## A comparison of maximum atomic spin moment and density of states near the Fermi level in crystals of space group P6_3/mmc

Listed below are the maximum atomic spin moment and density of states near the Fermi level of 10 crystals of space group P6_3/mmc, as obtained from calculations at the PBEsol+SOC level with VASP 6.6.1. The crystal structures used in these calculations had previously been relaxed with PBEsol. The mean atomic mass given in the table is not a calculated quantity. It follows directly from the chemical formula.

| crystal | mean atomic mass (u) | max. spin moment of an atom (μB) | DOS within 0.2 eV of the Fermi level (states/eV per atom) |
|---|---|---|---|
| TiAg3 | 92.9 | 0.6 | 1.055 |
| InNi3 | 72.7 | 0.2 | 1.149 |
| MnCoGe | 62.2 | 2.5 | 0.792 |
| MnNiGe | 62.1 | 2.6 | 0.666 |
| CrCoGe | 61.2 | 1.7 | 1.019 |
| CrNiGe | 61.1 | 1.7 | 0.781 |
| MnCrGe | 59.9 | 1.1 | 1.316 |
| GaFe3 | 59.3 | 2.1 | 0.765 |
| Mn3Ga | 58.6 | 1.0 | 1.504 |
| MnNiSi | 47.2 | 2.3 | 0.599 |

On the whole, a higher density of states near the Fermi level is accompanied by a smaller maximum atomic spin moment. MnCoGe and GaFe3 go against this tendency. MnCoGe has the higher density of states near the Fermi level of the two (0.792 states/eV per atom against 0.765 states/eV per atom). Yet its maximum atomic spin moment is larger: 2.5 μB against 2.1 μB. Another departure is seen for MnCrGe relative to TiAg3, where a higher density of states near the Fermi level of 1.316 states/eV per atom, against 1.055 states/eV per atom, is accompanied by a maximum atomic spin moment that is larger (1.1 μB as opposed to 0.6 μB for TiAg3). The maximum atomic spin moment ranges from 0.2 μB for InNi3 to 2.6 μB for MnNiGe.